## Computed band gap and ionisation energy of films that contain oxygen

For this part of the report, 7 films that contain oxygen were calculated with PBEsol+D3 in GPAW, and their band gap and ionisation energy are given in the table. The crystal structures used here had been relaxed beforehand with r2SCAN.

| crystal | crystal structure | film | band gap (eV) | ionisation energy (eV) |
|---|---|---|---|---|
| MgSiO3(0001) | R-3 | 18.3 Å | 4.18 | 4.947 |
| GaAgO2(11-20) | R-3m | 9.0 Å | 0.69 | 5.255 |
| Li2SiO3(110) | Cmc2_1 | 14.0 Å | 4.36 | 5.696 |
| SnO2(001) | P4_2/mnm | 8.0 Å | 0.56 | 6.398 |
| SiO2(001) | rutile | 6.7 Å | 2.30 | 6.700 |
| Ga2O3(100) | C2/m | 17.9 Å | 2.18 | 7.013 |
| SiGeO4(100) | Cmmm | 15.2 Å | 2.85 | 7.969 |

The largest band gap in the table was found for Li2SiO3(110), at 4.36 eV, while the smallest band gap was that of SnO2(001), at 0.56 eV. Across the table, the ionisation energy did not follow the band gap in any clear way. The 4 crystals that contain silicon had a mean band gap of 3.42 eV, while the mean for the remaining crystals was 1.14 eV.